The table below lists the density and longitudinal speed of sound of 11 crystals of space group I-4m2 that contain oxygen, all calculated with MACE-MPA-0 in MACE 0.3.16.

| crystal | density (g/cm³) | longitudinal speed of sound (km/s) |
|---|---|---|
| ZrNbSi2O8 | 4.6 | 8.25 |
| YTaSi2O8 | 5.5 | 7.49 |
| TaNbAl2O8 | 5.7 | 7.40 |
| LaNbSi2O8 | 4.7 | 7.08 |
| ZrGeO4 | 4.9 | 6.95 |
| HfNbGe2O8 | 6.4 | 6.87 |
| YTaGe2O8 | 6.1 | 6.85 |
| LuTaO4 | 8.0 | 5.40 |
| HfNbO4 | 6.7 | 5.36 |
| Na2LaLuO4 | 6.0 | 5.09 |
| La2ZnMo3O10 | 6.0 | 5.08 |

Of all the crystals in the table, LuTaO4 has the highest density, 8.0 g/cm³, and ZrNbSi2O8 the lowest, 4.6 g/cm³. A higher longitudinal speed of sound mostly goes together with a lower density in this table, although some crystals depart from this. LuTaO4 is an exception: its longitudinal speed of sound is higher than that of La2ZnMo3O10 (5.40 km/s against 5.08 km/s), yet its density is higher, 8.0 g/cm³ against 6.0 g/cm³. HfNbGe2O8 and Na2LaLuO4 also do not follow the tendency. With 6.87 km/s, the longitudinal speed of sound of HfNbGe2O8 is higher than the 5.09 km/s of Na2LaLuO4, while the density of HfNbGe2O8, 6.4 g/cm³, is higher than that of Na2LaLuO4, 6.0 g/cm³. The 3 crystals that contain silicon have a mean density of 4.9 g/cm³, the others one of 6.2 g/cm³.